# Computed ionisation energy, electron affinity and band gap for single layers

This memo reports the ionisation energy, electron affinity and band gap of 11 single layers. All values were calculated with r2SCAN+rVV10 using VASP. The calculations were performed on structures that had been relaxed beforehand with r2SCAN.

```
crystal	ionisation energy (eV)	electron affinity (eV)	band gap (eV)
ScCl3	8.56	4.178	4.385
CdMoTeO6	8.34	4.760	3.580
HfSn2S6	6.99	5.579	1.412
HfSn3S8	6.97	5.796	1.177
ZrSnS4	6.94	6.295	0.642
ZrTiSn2S8	6.81	6.335	0.479
ZrS2	6.81	5.245	1.567
VCl3	6.65	6.120	0.526
HfPtS4	6.43	5.280	1.146
HfSn2Se6	6.24	5.588	0.656
HfSe2	5.95	4.922	1.030
```

As a rule, though not without exceptions, the crystals with the larger electron affinity are those with the smaller band gap. One exception is HfSn2S6, compared with HfSe2. Although the electron affinity of HfSn2S6 is larger (5.579 eV against 4.922 eV), its band gap (1.412 eV) is larger than that of HfSe2 (1.030 eV). Separating the 5 crystals that contain tin from the rest gives mean band gaps of 0.873 eV and 2.039 eV, respectively. The largest band gap in the table belongs to ScCl3 (4.385 eV). The smallest belongs to ZrTiSn2S8 (0.479 eV).